**Surface energy and mean nearest-neighbour distance of films that contain oxygen**

SevenNet 0.13.0 calculations at the SevenNet-l3i5 level gave the surface energy and mean nearest-neighbour distance of 15 films that contain oxygen shown in the table.

```
crystal,crystal structure,film,surface energy (J/m²),mean nearest-neighbour distance (Å)
BeO(001),P4_2/mnm,8.1 Å,1.635,1.58
Al2O3(11-20),R-3,9.7 Å,1.619,1.82
SnO2(101),rutile,10.8 Å,1.399,2.05
NiWO4(001),P2/c,7.4 Å,1.158,1.87
Ti2S2O(11-20),P-6m2,6.7 Å,1.091,2.16
LiGaO2(001),I4_1/amd,10.7 Å,0.992,1.99
MgSiO3(0001),R-3,9.1 Å,0.990,1.82
MgZn3O4(11-20),R3m,6.4 Å,0.982,1.93
CaTiO3(100),Pnma,8.2 Å,0.954,1.97
ScGa2InO6(10-10),P-3m1,11.5 Å,0.925,1.98
ZrSiGe2O8(100),Cmmm,9.3 Å,0.821,1.85
Ca2Ge3O8(110),C2/m,10.3 Å,0.805,1.90
BaSrTiO4(100),I4mm,3.9 Å,0.649,2.09
GaInCu2O4(11-20),P-3m1,6.3 Å,0.580,1.88
YTaO4(010),P2/c,5.5 Å,0.536,1.96
```

Comparing the surface energy with the mean nearest-neighbour distance for these crystals gives no clear relation. The mean nearest-neighbour distance is largest for Ti2S2O(11-20) (2.16 Å) and smallest for BeO(001) (1.58 Å).